Shear modulus, band gap and elastic constant C33 across crystals of space group P6_3mc

Below are 11 crystals of space group P6_3mc. For each, shear modulus, band gap and elastic constant C33 were computed with PBE in VASP 6.6.1.

```
crystal   shear modulus (GPa)  band gap (eV)  C33 (GPa)
MgCd2Se3                   15           1.00       73.0
CaIn2SbP                   24           0.00       73.8
LiRuN                      32           0.29       84.7
MgCd2S3                    18           1.59       86.0
CdS                        18           1.05       88.7
Zn3Te2Se                   23           0.53       94.2
Ga2InAs3                   32           0.00      122.8
CdO                        19           0.00      126.9
Ga2InP3                    41           0.80      155.8
Be2HgS3                    38           1.05      186.1
WSiC2                      98           0.00      456.6
```

The highest shear modulus belongs to WSiC2 (98 GPa), and the lowest shear modulus to MgCd2Se3 (15 GPa). Elastic constant C33 and shear modulus go together, as a rule. A higher elastic constant C33 mostly comes with a higher shear modulus.

Compare CdO with LiRuN. The elastic constant C33 is 126.9 GPa for CdO and 84.7 GPa for LiRuN. The shear modulus is 19 GPa and 32 GPa. So CdO has the higher elastic constant C33 and yet the lower shear modulus. CdS and CaIn2SbP likewise go against the tendency. With 88.7 GPa, CdS has the higher elastic constant C33 of the two. CaIn2SbP has 73.8 GPa. Yet the shear modulus of CdS, 18 GPa, is lower than that of CaIn2SbP, 24 GPa. Split the table. The 4 crystals that contain cadmium average 18 GPa in shear modulus, the remaining ones 41 GPa. Measured band gaps are usually larger than those from PBE.